Values of elastic constant C12 and longitudinal speed of sound for crystals of two elements

This table gives calculated elastic constant C12 and longitudinal speed of sound for 18 crystals of two elements. The calculations used MACE-MPA-0 and were run in MACE 0.3.16. Unlike the other columns, the mean atomic mass is derived from the formula rather than from the calculations.

```
crystal             C12 (GPa)  mean atomic mass (u)  longitudinal speed of sound (km/s)
TaMo2 (I4/mmm)            191                   124                               6.079
Fe3Mo (Cu3Au type)        157                    66                               5.229
AlRh (CsCl type)          146                    65                               6.548
Ta3Cr5 (P4/mmm)           142                   100                               5.428
GeO2 (rutile)             139                    35                               7.955
FeCo3 (Cu3Au type)        138                    58                               4.949
Al5Co3 (Im-3m)            137                    39                               6.896
ScN (zinc blende)         125                    29                               7.680
Zr7Co6 (R-3m)              88                    76                               4.981
Mn3Fe5 (Im-3m)             84                    56                               5.138
Ag4Mo (I4/m)               76                   105                               3.851
CoCu2 (I4/mmm)             74                    62                               5.051
PtSe2 (Pa-3)               67                   118                               3.714
Ge5Sn3 (P-43m)             43                    90                               3.870
LaMg (CsCl type)           30                    82                               3.976
La3Sn (Cu3Au type)         30                   134                               3.180
AgSe3 (Im-3m)              27                    86                               3.843
AgTe3 (Im-3m)              20                   123                               3.224
```

Of the crystals listed, GeO2 has the highest longitudinal speed of sound, at 7.955 km/s, and La3Sn has the lowest, at 3.180 km/s. Crystals with a higher longitudinal speed of sound generally have a higher elastic constant C12 as well.

The tendency does not hold for ScN and Fe3Mo: ScN has the higher longitudinal speed of sound of the two, 7.680 km/s against 5.229 km/s, but its elastic constant C12, 125 GPa, is lower than that of Fe3Mo, 157 GPa. In the case of GeO2 and TaMo2, too, the expected relation does not hold. The longitudinal speed of sound of GeO2 is higher (7.955 km/s versus 6.079 km/s for TaMo2), but the elastic constant C12 of GeO2 is lower (139 GPa versus 191 GPa). Although the longitudinal speed of sound of Fe3Mo (5.229 km/s) is close to that of Mn3Fe5 (5.138 km/s), the two crystals differ markedly in elastic constant C12, with 157 GPa and 84 GPa. For the 3 crystals that contain silver, the mean longitudinal speed of sound comes to 3.639 km/s, whereas the other crystals average 5.378 km/s.